This table contains the formation energy, volume per atom and density of 12 crystals of space group C2/m. All values were obtained from calculations with SevenNet-l3i5 in SevenNet.

```
crystal       formation energy (eV/atom)  volume per atom (Å³)  density (g/cm³)
SnPb5Se2S4                       -0.5225                  27.7              7.2
In2Ni3Bi2                        -0.0738                  19.7              9.9
Nb2As3                           -0.5149                  19.2              7.1
InCuO                            -0.4863                  17.1              6.3
FeCo2Se4                         -0.2892                  16.7              7.0
MgZn2CdSn2O8                     -1.5485                  12.6              6.0
Sc2InN3                          -1.1928                  12.1              5.7
NiCu6                             0.0011                  11.6              9.0
Ti3NbO8                          -2.8710                  11.1              4.5
Ga2O3                            -1.8496                  11.0              5.7
TiO                              -2.4987                  10.9              4.9
Li4NbCu3O8                       -1.5139                   9.9              4.6
```

The density ranges from 4.5 g/cm³ for Ti3NbO8 to 9.9 g/cm³ for In2Ni3Bi2. Crystals with a higher formation energy tend to have a higher density as well, although the relation is not strict. Compared with SnPb5Se2S4, InCuO has the higher formation energy (-0.4863 eV/atom against -0.5225 eV/atom) and nevertheless the lower density (6.3 g/cm³ against 7.2 g/cm³), contrary to the tendency.

These results do not indicate whether all of the crystals can be made. Some of them remain purely theoretical.